Results for crystals of four elements: band gap, effective hole mass and effective electron mass

For 7 crystals of four elements, the band gap, effective hole mass and effective electron mass come from calculations with PBE in CP2K 2026.2. The table collects them. These calculations start from structures relaxed with a different method, rVV10.

```
crystal            band gap (eV)  hole mass (mₑ)  electron mass (mₑ)
HfGe3Sn2O9 (P4mm)          1.466           1.703               0.511
Ge4PbTe4S (R3m)            0.541           0.260               0.225
WMo3Te4Se4 (Imm2)          0.777           1.253               0.569
Ge4SnTe4S (R3m)            0.461           0.227               0.230
HfTi2Ge3O9 (P4mm)          1.535           0.736               0.430
TaSn2BiO6 (Pmm2)           1.519           1.363               0.621
Ba2TaBiO6 (Pmm2)           1.855           1.024               1.127
```

Ba2TaBiO6 has the largest effective electron mass in the table, 1.127 mₑ. Ge4PbTe4S has the smallest, 0.225 mₑ. Crystals with a larger band gap mostly have a larger effective electron mass as well. HfTi2Ge3O9 and WMo3Te4Se4 go against this. HfTi2Ge3O9 has a larger band gap (1.535 eV against 0.777 eV), yet its effective electron mass is smaller (0.430 mₑ against 0.569 mₑ).

PBE usually gives band gaps that are smaller than measured values.